# Crystals of space group Cmmm, calculated density of states near the Fermi level and Fermi velocity

We calculated the density of states near the Fermi level and Fermi velocity of 8 crystals of space group Cmmm with RPBE, using SIESTA. The results are collected in the table. We did not relax the structures again. They had been relaxed earlier with PBEsol. We did not compute the mean atomic mass. It was obtained from the chemical formula.

| crystal | DOS within 0.2 eV of the Fermi level (states/eV per atom) | mean atomic mass (u) | mean Fermi velocity (×10⁵ m/s) |
|---|---|---|---|
| TiNbGe2 | 0.5 | 72 | 4.22 |
| HfTa | 1.6 | 180 | 4.28 |
| TiTa | 1.7 | 114 | 3.66 |
| ZrNb3 | 1.6 | 92 | 3.62 |
| TaMn | 0.9 | 118 | 4.22 |
| TaNb | 1.4 | 137 | 5.49 |
| TaW | 0.7 | 182 | 6.56 |
| FeCo | 0.8 | 57 | 3.90 |

The highest Fermi velocity in the table was found for TaW, at 6.56 ×10⁵ m/s. The lowest Fermi velocity was that of ZrNb3, at 3.62 ×10⁵ m/s. Crystals with a higher mean atomic mass mostly had a higher Fermi velocity as well, though not in every case. The trend did not hold for TiTa and TiNbGe2: TiTa had the higher mean atomic mass (114 u, against 72 u for TiNbGe2), but its Fermi velocity, 3.66 ×10⁵ m/s, was lower than that of TiNbGe2, 4.22 ×10⁵ m/s. A similar mean atomic mass did not mean a similar Fermi velocity: HfTa had 180 u and 4.28 ×10⁵ m/s, TaW had 182 u and 6.56 ×10⁵ m/s.